### Computed volume per atom, band gap and Fermi velocity for crystals of three elements

Here we look at 7 crystals of three elements. For each one, the volume per atom, band gap and Fermi velocity were computed with SCAN, using GPAW 26.7.0, and the results are collected in the table.

```
crystal     structure  volume per atom (Å³)  band gap (eV)  mean Fermi velocity (×10⁵ m/s)
AgTe2Se        I4/mmm                25.295          0.000                            8.20
AlCu2Au         F-43m                13.505          0.000                           12.71
CdAg2Ge       Heusler                18.330          0.000                            9.34
AlAu2Sn         P-6m2                20.075          0.000                           11.42
AlInAu   half-Heusler                20.306          0.000                           12.72
TaVW2            Pmmm                15.436          0.000                            5.17
LiMgSn   half-Heusler                21.598          0.000                            8.77
```

Start by finding the ends of the range. AgTe2Se has the largest volume per atom in the table, 25.295 Å³, and AlCu2Au has the smallest volume per atom, 13.505 Å³. The volume per atom and the Fermi velocity do not follow each other in any clear way across these crystals.